Table of Poisson's ratio, transverse speed of sound, longitudinal speed of sound and volume per atom for crystals of space group P-43m

Here is what I got for 11 crystals of space group P-43m. The table lists their Poisson's ratio, transverse speed of sound, longitudinal speed of sound and volume per atom, all calculated with AM05 in SIESTA 5.4.2.

\begin{tabular}{lrrrr}
\hline
crystal & Poisson's ratio & transverse speed of sound (km/s) & longitudinal speed of sound (km/s) & volume per atom (Å³) \\
\hline
CuAg3Br4 & 0.4433 & 0.9 & 2.760 & 28.125 \\
Cu3AgBr4 & 0.4450 & 1.0 & 3.046 & 24.367 \\
NbCu3Te4 & 0.2145 & 1.9 & 3.101 & 26.153 \\
Hg3PbS4 & 0.4153 & 1.2 & 3.274 & 27.464 \\
NbCu3Se4 & 0.2370 & 2.0 & 3.433 & 22.650 \\
ZnCd3Se4 & 0.3654 & 1.8 & 3.818 & 26.660 \\
NbCu3S4 & 0.2356 & 2.5 & 4.318 & 20.510 \\
Mg3ZnSe4 & 0.3397 & 2.2 & 4.539 & 25.742 \\
GaIn3P4 & 0.2738 & 2.8 & 5.026 & 24.441 \\
GaB3P4 & 0.1804 & 5.7 & 9.163 & 13.721 \\
AlB3P4 & 0.1983 & 6.1 & 9.947 & 13.884 \\
\hline
\end{tabular}

The volume per atom ranges from 13.721 Å³ for GaB3P4 up to 28.125 Å³ for CuAg3Br4. In general, the transverse speed of sound goes down as the volume per atom goes up. Where the volume per atom is larger, the transverse speed of sound tends to be lower.

I'd point to NbCu3Te4 and Cu3AgBr4 as one exception. The volume per atom is 26.153 Å³ for NbCu3Te4 and 24.367 Å³ for Cu3AgBr4, while the transverse speed of sound is 1.9 km/s for NbCu3Te4 and 1.0 km/s for Cu3AgBr4, so the transverse speed of sound of NbCu3Te4 is higher despite its larger volume per atom. Another exception is GaIn3P4: its volume per atom is larger than that of NbCu3Se4 (24.441 Å³ against 22.650 Å³), yet its transverse speed of sound is higher (2.8 km/s against 2.0 km/s). Taking only the 3 crystals that contain phosphorus, the average volume per atom is 17.349 Å³. The remaining crystals average 25.209 Å³.